The table lists the minimum direct gaps of 8 crystals of space group P3m1 that contain nitrogen, calculated with AM05 in Quantum ESPRESSO 7.5. All calculations use structures relaxed beforehand with PBE. The mean atomic mass column derives from the formula of each crystal, not from the calculations.

| crystal | minimum direct gap (eV) | mean atomic mass (u) |
|---|---|---|
| Ga2InN3 | 0.341 | 49.4 |
| Y3GaN4 | 1.269 | 49.1 |
| YGa2N3 | 1.282 | 45.1 |
| Al3InN4 | 1.348 | 31.5 |
| AlGa2N3 | 2.205 | 34.7 |
| Al2GaN3 | 2.722 | 27.6 |
| GaAl3N4 | 3.134 | 25.8 |
| Al3BN4 | 4.141 | 18.5 |

The table shows a tendency for the minimum direct gap to decrease as the mean atomic mass increases. AlGa2N3 departs from this tendency: its mean atomic mass is higher than that of Al3InN4 (34.7 u against 31.5 u), yet its minimum direct gap is larger (2.205 eV against 1.348 eV). The largest minimum direct gap belongs to Al3BN4 (4.141 eV), the smallest to Ga2InN3 (0.341 eV). The 5 crystals that contain aluminium have a mean minimum direct gap of 2.710 eV, the others a mean of 0.964 eV.